Distance to the site's neighbours, change in volume per atom and maximum gap near the Fermi level of point defects in crystals that contain indium

Below are 9 point defects in crystals that contain indium. The columns give their distance to the site's neighbours, change in volume per atom and maximum gap near the Fermi level. These values come from PBE calculations in Quantum ESPRESSO.

```
crystal    crystal structure                      defect  mean distance to neighbours (Å)  change in volume (%)  max. gap near the Fermi level (eV)
InAlSb2                  R3m  Sn-doped, cell of 28 atoms                           2.7294                   0.0                                 0.2
Sc2InN3               I4/mmm   C-doped, cell of 30 atoms                           2.3013                   0.7                                 0.3
AlIn3N4                 P3m1  Zn-doped, cell of 32 atoms                           2.1553                   0.9                                 0.3
GaInP2                  P3m1  Cd-doped, cell of 36 atoms                           2.5343                  −0.3                                 0.3
AlInO3                  Imma                     16.7% N                           2.0620                   2.9                                 0.7
InHF2                 P4/mmm  Sn-doped, cell of 32 atoms                           1.7893                   1.9                                 0.8
GaInN2                  R-3m  Mg-doped, cell of 28 atoms                           2.3042                  −1.4                                 0.9
Al4GaInN6               P3m1  Sc-doped, cell of 48 atoms                           2.0628                   1.4                                 1.4
InBF4                   Pnma   S-doped, cell of 24 atoms                           1.9745                   5.5                                 1.6
```

Crystals with a larger change in volume per atom mostly have a smaller distance to the site's neighbours. This is a tendency, not a strict rule. Compare Sn-doped InAlSb2 with Mg-doped GaInN2. The change in volume per atom is larger for Sn-doped InAlSb2, at 0.0 % against −1.4 %. The distance to the site's neighbours of Sn-doped InAlSb2, 2.7294 Å, is nevertheless larger than that of Mg-doped GaInN2, 2.3042 Å. The largest distance to the site's neighbours belongs to Sn-doped InAlSb2, with 2.7294 Å. The smallest belongs to Sn-doped InHF2, with 1.7893 Å.